# Computed outward shift of the neighbours, maximum shift of a host atom and defect formation energy for point defects in crystals that contain carbon

Listed below are the outward shift of the neighbours, maximum shift of a host atom and defect formation energy of 13 point defects in crystals that contain carbon. All values were calculated with PBE in VASP.

```json
[
  {"crystal": "TiTaNb2C4", "crystal structure": "P2/m", "defect": "Nb-on-Ta antisite, cell of 32 atoms", "mean outward shift of neighbours (Å)": 0.0, "max. shift of a host atom (Å)": 0.009, "defect formation energy (eV)": 0.12},
  {"crystal": "TiTaNbC3", "crystal structure": "P3m1", "defect": "Nb-on-Ti antisite, cell of 24 atoms", "mean outward shift of neighbours (Å)": 0.0, "max. shift of a host atom (Å)": 0.021, "defect formation energy (eV)": 0.63},
  {"crystal": "SiC", "crystal structure": "NiAs type", "defect": "C vacancy, cell of 47 atoms", "mean outward shift of neighbours (Å)": 0.1, "max. shift of a host atom (Å)": 0.060, "defect formation energy (eV)": 1.59},
  {"crystal": "Nb2InC", "crystal structure": "P6_3/mmc", "defect": "C-on-In antisite, cell of 32 atoms", "mean outward shift of neighbours (Å)": 0.0, "max. shift of a host atom (Å)": 0.103, "defect formation energy (eV)": 3.07},
  {"crystal": "AlMo4P2C", "crystal structure": "P-3m1", "defect": "Mo vacancy (next to 3 C), cell of 31 atoms", "mean outward shift of neighbours (Å)": -0.1, "max. shift of a host atom (Å)": 0.135, "defect formation energy (eV)": 0.70},
  {"crystal": "Zr4HfC2N3", "crystal structure": "R-3m", "defect": "Zr vacancy (site 2 of 2), cell of 29 atoms", "mean outward shift of neighbours (Å)": 0.1, "max. shift of a host atom (Å)": 0.138, "defect formation energy (eV)": 5.67},
  {"crystal": "Si4SnC5", "crystal structure": "R3m", "defect": "C vacancy (site 5 of 5), cell of 29 atoms", "mean outward shift of neighbours (Å)": -0.1, "max. shift of a host atom (Å)": 0.162, "defect formation energy (eV)": 0.04},
  {"crystal": "SiSnC2", "crystal structure": "P3m1", "defect": "Sn vacancy (site 1 of 2), cell of 31 atoms", "mean outward shift of neighbours (Å)": 0.1, "max. shift of a host atom (Å)": 0.164, "defect formation energy (eV)": 4.74},
  {"crystal": "TaC", "crystal structure": "P6_3mc", "defect": "C vacancy (site 2 of 2), cell of 31 atoms", "mean outward shift of neighbours (Å)": -0.2, "max. shift of a host atom (Å)": 0.229, "defect formation energy (eV)": 1.39},
  {"crystal": "HfC", "crystal structure": "P6_3mc", "defect": "Hf vacancy (site 1 of 2), cell of 31 atoms", "mean outward shift of neighbours (Å)": 0.2, "max. shift of a host atom (Å)": 0.236, "defect formation energy (eV)": 7.81},
  {"crystal": "CaCN2", "crystal structure": "R-3m", "defect": "Ca vacancy, cell of 31 atoms", "mean outward shift of neighbours (Å)": 0.3, "max. shift of a host atom (Å)": 0.265, "defect formation energy (eV)": 7.72},
  {"crystal": "Si7C", "crystal structure": "P-43m", "defect": "C-on-Si antisite (next to 4 Si), cell of 32 atoms", "mean outward shift of neighbours (Å)": -0.3, "max. shift of a host atom (Å)": 0.327, "defect formation energy (eV)": -0.67},
  {"crystal": "Si2GeSnC2", "crystal structure": "P3m1", "defect": "C vacancy (next to 4 Si), cell of 23 atoms", "mean outward shift of neighbours (Å)": -0.3, "max. shift of a host atom (Å)": 1.349, "defect formation energy (eV)": -0.77}
]
```

Among these crystals, the C vacancy in Si2GeSnC2 has the largest maximum shift of a host atom, at 1.349 Å, and the Nb-on-Ta antisite in TiTaNb2C4 the smallest maximum shift of a host atom, at 0.009 Å. No clear relation between maximum shift of a host atom and outward shift of the neighbours appears in these data. The 3 crystals that contain tin have a mean maximum shift of a host atom of 0.558 Å, the others one of 0.152 Å. Energies are reported for neutral defects, taking the pure elements as the source and sink of atoms.